**Films with (001) faces that contain iodine, calculated band gap and electron affinity**

The table lists the band gap and electron affinity of 7 films with (001) faces that contain iodine, calculated with HSE06@PBE in GPAW. The geometries used here had been relaxed with PBEsol.

```
crystal        crystal structure                     film  band gap (eV)  electron affinity (eV)
CsI(001)               rock salt                    7.6 Å           4.88                    1.24
LiI(001)               rock salt                    8.9 Å           5.17                    1.42
KI(001)                rock salt                   17.5 Å           4.94                    1.43
Li2HIO(001)                 Pnma                    9.7 Å           4.78                    1.70
PbI2(001)                 rutile                    9.5 Å           2.76                    3.58
Li3Ag2I5(001)                  –  15 Å, Ag at the surface           1.91                    3.77
PtI2(001)                 P2_1/c                    6.8 Å           0.85                    5.26
```

LiI(001) shows the largest band gap, 5.17 eV, while PtI2(001) shows the smallest band gap, 0.85 eV. In most cases, a larger band gap goes with a smaller electron affinity. The tendency does not hold for LiI(001) and CsI(001). Although LiI(001) has the larger band gap, 5.17 eV compared with 4.88 eV, its electron affinity of 1.42 eV is larger than the 1.24 eV of CsI(001).